# Electron affinity, minimum direct gap and ionisation energy for a set of films with (010) faces

The table below lists the electron affinity, minimum direct gap and ionisation energy of 14 films with (010) faces, as calculated with HSE06 in VASP 6.6.1. The geometries were not optimized anew: they had been relaxed beforehand with PBE.

| crystal | crystal structure | film | electron affinity (eV) | minimum direct gap (eV) | ionisation energy (eV) |
|---|---|---|---|---|---|
| TiO2(010) | Pbca | 9.3 Å | 4.8 | 4.13 | 8.960 |
| NbVO5(010) | Cm | 9.3 Å | 4.7 | 3.29 | 7.856 |
| Al4SbAsP2(010) | Cm | 10.1 Å | 4.3 | 1.56 | 5.679 |
| SiGeN2O(010) | Cm | 9.0 Å | 4.2 | 3.28 | 7.451 |
| SiGeO4(010) | P2_12_12 | 7.0 Å | 4.0 | 4.47 | 8.516 |
| Pb6SeS5(010) | C2/m | 19.2 Å | 3.9 | 0.78 | 4.708 |
| KScBr4(010) | Cmmm | 15.9 Å | 3.9 | 3.62 | 7.497 |
| Ge2TeS(010) | Cm | 8.1 Å | 3.9 | 1.62 | 5.338 |
| Al2GaSbAs2(010) | Cm | 8.4 Å | 3.8 | 1.92 | 5.524 |
| AlGa2SbAs2(010) | Cm | 8.4 Å | 3.7 | 1.78 | 5.346 |
| GeSnN2(010) | Ima2 | 7.8 Å | 3.1 | 2.55 | 5.068 |
| Sn2Pb3S5(010) | C2/m | 4.2 Å | 3.0 | 2.38 | 5.290 |
| Ba2LaNbO6(010) | C2/m | 12.3 Å | 2.2 | 3.65 | 5.887 |
| Sc2BiN3(010) | Immm | 9.6 Å | 1.7 | 2.62 | 4.071 |

The minimum direct gap ranges from 0.78 eV for Pb6SeS5(010) to 4.47 eV for SiGeO4(010). On the whole, crystals with a larger minimum direct gap also have a higher ionisation energy. The tendency does not hold in every case. Compare Sc2BiN3(010) and Al4SbAsP2(010): the former has the larger minimum direct gap (2.62 eV against 1.56 eV), but its ionisation energy is lower (4.071 eV against 5.679 eV). The 5 crystals that contain oxygen have a mean minimum direct gap of 3.76 eV, the others one of 2.09 eV.